# Data set: formation energy and lattice parameter b of crystals of space group P2_1/c that contain selenium

We calculate the formation energy and lattice parameter b of 10 crystals of space group P2_1/c that contain selenium with PBEsol, running the unnamed code, and collect the results in this table. The mean atomic mass does not come from the calculations. It follows directly from the formula.

| crystal | mean atomic mass (u) | formation energy (eV/atom) | b (Å) |
|---|---|---|---|
| IrSnSe | 130 | −0.4360 | 6.34 |
| HfSe2 | 112 | −1.2127 | 6.65 |
| HfVSe4 | 91 | −0.8484 | 6.42 |
| TaInSe2S2 | 86 | −0.5168 | 6.34 |
| ZrSe2 | 83 | −1.2777 | 6.67 |
| NbVSe4 | 77 | −0.6546 | 6.37 |
| RuPSe | 70 | −0.5390 | 5.91 |
| FeAsSe | 70 | −0.4287 | 5.78 |
| TiSe2 | 69 | −0.9929 | 6.22 |
| Li2SeO4 | 22 | −1.4998 | 5.15 |

The lattice parameter b ranges from 5.15 Å for Li2SeO4 to 6.67 Å for ZrSe2. A higher mean atomic mass generally goes with a larger lattice parameter b in this table.

Compare IrSnSe with ZrSe2: IrSnSe has a higher mean atomic mass (130 u against 83 u), and still its lattice parameter b is smaller (6.34 Å against 6.67 Å). The lattice parameter b follows no steady trend as one element moves down its group: TiSe2 6.22 Å, ZrSe2 6.67 Å, HfSe2 6.65 Å.